Crystals of space group Fm-3m and their calculated longitudinal speed of sound and volume per atom

We computed the longitudinal speed of sound and volume per atom of 6 crystals of space group Fm-3m with PBE in Quantum ESPRESSO. The values are listed below.

```
crystal,longitudinal speed of sound (km/s),volume per atom (Å³)
Rb2WBr6,1.913,34.311
Tl2SiF6,2.126,18.111
Cs2NaInF6,3.469,18.683
K2InAgCl6,3.472,28.895
NbVIr6,5.710,14.578
Na2TaNbO6,7.791,12.587
```

The largest volume per atom in the table belongs to Rb2WBr6, with 34.311 Å³, and the smallest volume per atom to Na2TaNbO6, with 12.587 Å³. Looking down the table, one sees that the longitudinal speed of sound mostly runs opposite to the volume per atom: crystals with a larger volume per atom usually have a lower longitudinal speed of sound. The trend does not hold for K2InAgCl6 and Tl2SiF6. Although K2InAgCl6 has the larger volume per atom of the two (28.895 Å³ against 18.111 Å³), its longitudinal speed of sound is higher than that of Tl2SiF6 (3.472 km/s against 2.126 km/s).